Table of change in volume per atom, substitution energy and distance to the site's neighbours for platinum-doped crystals

I calculated the change in volume per atom, substitution energy and distance to the site's neighbours of 10 platinum-doped crystals with PBEsol, using VASP 6.6.1, and the table lists the results.

| crystal | crystal structure | defect | change in volume (%) | substitution energy (eV) | mean distance to neighbours (Å) |
|---|---|---|---|---|---|
| AlCu | R-3m | Pt-doped, cell of 32 atoms | 0.5 | -1.6 | 2.694 |
| In4CuAg | I422 | Pt-doped, cell of 24 atoms | -1.2 | -1.3 | 2.795 |
| HfNi5 | F-43m | Pt-doped, cell of 24 atoms | 1.1 | -1.1 | 2.786 |
| Al5Ni2 | P6_3/mmc | Pt-doped, cell of 28 atoms | 2.5 | -0.7 | 2.545 |
| LaNi2Ge2 | I4/mmm | Pt-doped, cell of 25 atoms | 1.3 | -0.5 | 2.502 |
| TiFe | CsCl type | Pt-doped, cell of 32 atoms | 1.6 | -0.4 | 2.611 |
| ScCo2Si2 | I4/mmm | Pt-doped, cell of 25 atoms | 1.9 | -0.3 | 2.350 |
| NiRuGe2 | Pmn2_1 | Pt-doped, cell of 32 atoms | 1.1 | 0.0 | 2.512 |
| NiSi2 | fluorite | Pt-doped, cell of 24 atoms | 2.9 | 0.2 | 2.448 |
| Ir | fcc | Pt-doped, cell of 27 atoms | 0.3 | 0.3 | 2.733 |

I see a general tendency for the distance to the site's neighbours to be smaller in crystals whose change in volume per atom is larger. The distance to the site's neighbours of Pt-doped Al5Ni2 is larger than that of Pt-doped LaNi2Ge2 (2.545 Å against 2.502 Å), even though Pt-doped Al5Ni2 has the larger change in volume per atom (2.5 % against 1.3 %). Taking only the 5 crystals that contain nickel, I get a mean change in volume per atom of 1.8 %. For the rest the mean is 0.6 %. Of the crystals listed, Pt-doped NiSi2 has the largest change in volume per atom, 2.9 %, and Pt-doped In4CuAg the smallest, -1.2 %.

All defects here are neutral. Their energies refer to atoms exchanged with the pure elements.